Below are the density of states near the Fermi level, density and mean nearest-neighbour distance for 10 crystals of space group Pm-3n. All values come from PBE calculations that I ran in the unnamed plane-wave code.

\begin{tabular}{lrrr}
\hline
crystal & DOS within 0.2 eV of the Fermi level (states/eV per atom) & density (g/cm³) & mean nearest-neighbour distance (Å) \\
\hline
V3Au & 1.81 & 10.1 & 2.5070 \\
Nb3Au & 1.49 & 11.0 & 2.6955 \\
Ta3Au & 1.48 & 17.1 & 2.6968 \\
Nb3Ge & 1.43 & 8.5 & 2.6577 \\
Ti3Ir & 1.39 & 8.8 & 2.5820 \\
Hf3Ge & 1.18 & 12.5 & 2.8033 \\
Ta3Ge & 1.12 & 14.7 & 2.6643 \\
Nb3Ir & 0.67 & 11.3 & 2.6591 \\
V3Ir & 0.66 & 10.5 & 2.4616 \\
Mo3Ge & 0.47 & 9.8 & 2.5517 \\
\hline
\end{tabular}

Mean nearest-neighbour distance and density broadly move together. Most crystals with a larger mean nearest-neighbour distance also have a higher density. An example against the trend: Nb3Ge has a larger mean nearest-neighbour distance than V3Ir, 2.6577 Å compared with 2.4616 Å, and still a lower density, 8.5 g/cm³ compared with 10.5 g/cm³. I see a steady increase of the mean nearest-neighbour distance in V3Au 2.5070 Å, Nb3Au 2.6955 Å, Ta3Au 2.6968 Å, where one element moves down its group from one crystal to the next.